Table of formation energy, density of states near the Fermi level, mean nearest-neighbour distance and transverse speed of sound for crystals of space group P4/nmm

We ran PBE calculations in VASP for 7 crystals of space group P4/nmm. The table shows the resulting formation energy, density of states near the Fermi level, mean nearest-neighbour distance and transverse speed of sound.

\begin{tabular}{lrrrr}
\hline
crystal & formation energy (eV/atom) & DOS within 0.2 eV of the Fermi level (states/eV per atom) & mean nearest-neighbour distance (Å) & transverse speed of sound (km/s) \\
\hline
CoAg & 0.220 & 0.8 & 2.5690 & 2.14 \\
CoCu & 0.090 & 0.8 & 2.4739 & 2.79 \\
TaNb & -0.001 & 1.5 & 2.8664 & 2.04 \\
WSiAs & -0.068 & 0.5 & 2.5795 & 2.80 \\
MoSiAs & -0.262 & 0.6 & 2.5709 & 3.46 \\
TaRuN & -0.567 & 0.7 & 2.1429 & 3.38 \\
ZrSiO & -1.802 & 0.2 & 2.2523 & 4.47 \\
\hline
\end{tabular}

The transverse speed of sound ranges from 2.04 km/s for TaNb to 4.47 km/s for ZrSiO. Where the density of states near the Fermi level is higher, the transverse speed of sound is usually lower. Compare MoSiAs (density of states near the Fermi level 0.6 states/eV per atom, transverse speed of sound 3.46 km/s) with WSiAs (density of states near the Fermi level 0.5 states/eV per atom, transverse speed of sound 2.80 km/s). Here the crystal with the higher density of states near the Fermi level has the higher transverse speed of sound. The mean transverse speed of sound is 3.58 km/s for the 3 crystals that contain silicon. It is 2.59 km/s for all other entries.